Computed density and volume per atom of crystals of space group P2_1/c that contain oxygen

The table lists the density and volume per atom of 12 crystals of space group P2_1/c that contain oxygen. I calculated all values with PET-OMat-S in UPET 0.3.1.

```
crystal,density (g/cm³),volume per atom (Å³)
MgSiO3,3.08,10.8
K2Mn2O3,3.28,17.1
CaSc2ZrO6,4.04,13.0
ZrSiO4,4.93,10.3
ScNbO4,4.95,11.3
MgVBiO5,5.18,14.6
SbNO,6.86,12.2
La2CoRuO6,6.98,12.7
Lu2SiO5,7.70,12.3
TiIrO4,7.71,10.9
Pb2O3,9.42,16.3
TaIrO4,10.39,11.6
```

At the top of the volume per atom range is K2Mn2O3 with 17.1 Å³, and at the bottom is ZrSiO4 with 10.3 Å³. The density does not follow the volume per atom in any clear way here. To get the density in g/cm³, divide the mean atomic mass (in u) by the volume per atom (in Å³) and multiply by 1.6605. I split the table into the 3 crystals that contain silicon and the others. The mean volume per atom is 11.1 Å³ in the first group and 13.3 Å³ in the second. Although MgSiO3 and TiIrO4 match closely in volume per atom (10.8 Å³ against 10.9 Å³), their density is clearly different (3.08 g/cm³ against 7.71 g/cm³).